## Results for crystals of three elements: volume per atom, density, elastic constant C11 and bulk modulus

The table covers 12 crystals of three elements. Their volume per atom, density, elastic constant C11 and bulk modulus were obtained from calculations with MACE-MPA-0 in MACE 0.3.16.

| crystal | structure | volume per atom (Å³) | density (g/cm³) | C11 (GPa) | bulk modulus (GPa) |
|---|---|---|---|---|---|
| Cs2HfI6 | Fm-3m | 48.285 | 4.6 | 8.8 | 6.32 |
| Cu3BiTe4 | I-42m | 29.491 | 6.4 | 46.9 | 39.95 |
| HgCdTe2 | P4/mmm | 29.396 | 8.0 | 63.2 | 42.48 |
| Zn3Te2S | I-4m2 | 26.563 | 5.0 | 82.5 | 47.99 |
| Ge2TeSe | P4/mmm | 24.875 | 5.9 | 98.3 | 55.88 |
| GaAuS2 | P3m1 | 22.503 | 6.1 | 65.0 | 58.79 |
| KFe2S6 | Fd-3m | 20.140 | 3.1 | 54.0 | 48.65 |
| Hf3Ta2Al3 | P6_3/mcm | 18.666 | 10.9 | 212.8 | 138.34 |
| Sr3NiO4 | Pm-3m | 15.873 | 5.0 | 179.9 | 86.50 |
| CoIrSi4 | R-3m | 14.268 | 7.1 | 228.7 | 174.77 |
| Ti2Co3Si4 | P-3m1 | 14.042 | 5.1 | 221.8 | 154.92 |
| Ni3Cu3Sb2 | P-4m2 | 13.726 | 9.2 | 185.4 | 130.59 |

CoIrSi4 has the highest elastic constant C11 in the table (228.7 GPa), and Cs2HfI6 has the lowest elastic constant C11 (8.8 GPa). Across the table, bulk modulus and elastic constant C11 largely rise together.

GaAuS2 has a higher bulk modulus than Zn3Te2S, 58.79 GPa against 47.99 GPa, but a lower elastic constant C11, 65.0 GPa against 82.5 GPa. This runs against the trend. Averaged over the 4 crystals that contain tellurium, the elastic constant C11 is 72.7 GPa, against 144.6 GPa for the rest.